# Crystals of space group R3m that contain phosphorus, with calculated volume per atom, elastic constant C33, longitudinal speed of sound and elastic constant C44

Using UPET 0.3.1 and PET-OMAD-S, the volume per atom, elastic constant C33, longitudinal speed of sound and elastic constant C44 were calculated for 10 crystals of space group R3m that contain phosphorus. The results are tabulated below.

```
crystal	volume per atom (Å³)	C33 (GPa)	longitudinal speed of sound (km/s)	C44 (GPa)
In5As2P3	26.510	110.8	4.366	24
AlIn3As2P2	25.438	114.4	4.601	25
Al7As5P2	22.160	138.3	6.029	33
B5As2P3	12.371	338.0	8.794	107
Al4InP5	21.384	150.8	6.663	34
ScCdPS	24.947	99.0	4.591	7
Al4GaP5	20.397	157.1	7.178	38
In4AsP3	26.094	116.3	4.523	26
AlTlAsP	24.859	116.4	4.209	25
AlGa3P4	20.197	157.2	6.118	39
```

- In general, the elastic constant C33 rises with the elastic constant C44, though not in every case.
- The trend does not hold for In4AsP3 and AlTlAsP. Although the elastic constant C44 of In4AsP3 is higher (26 GPa compared with 25 GPa), its elastic constant C33 of 116.3 GPa is lower than the 116.4 GPa of AlTlAsP.
- Among the crystals listed, B5As2P3 has the highest elastic constant C33, at 338.0 GPa, while ScCdPS has the lowest, at 99.0 GPa.

Whether all of these crystals can actually be made is not shown by such calculations, and some are known only on paper.